Please find below the mean nearest-neighbour distance and formation energy of 9 crystals that contain lead, which I calculated with r2SCAN in VASP.

| crystal | mean nearest-neighbour distance (Å) | formation energy (eV/atom) |
|---|---|---|
| Ge12SnPb3 (Pm) | 2.517 | 0.1229 |
| Ba3HfPb2O9 (P4/mmm) | 2.282 | −2.5364 |
| PtPb4 (Ccce) | 2.896 | −0.1799 |
| Cs2Pb2Br5Cl (Fmm2) | 3.068 | −1.6464 |
| Hg3Pb3Se4S2 (P4mm) | 2.803 | −0.3483 |
| Si3Ge2Pb3C4 (Cm) | 2.076 | 0.6785 |
| ZnCu2PbS4 (I-42m) | 2.339 | −0.4823 |
| Ca2SnPbO6 (Fm-3m) | 2.200 | −2.0095 |
| PbS (P6_3mc) | 2.836 | −0.6180 |

In the table, Si3Ge2Pb3C4 has the highest formation energy and Ba3HfPb2O9 the lowest formation energy, with values of 0.6785 eV/atom and −2.5364 eV/atom respectively. The formation energy does not follow the mean nearest-neighbour distance in any clear way here. It is worth keeping in mind that not all of these crystals are necessarily possible to make. Calculations like these cannot tell, and some exist only on paper.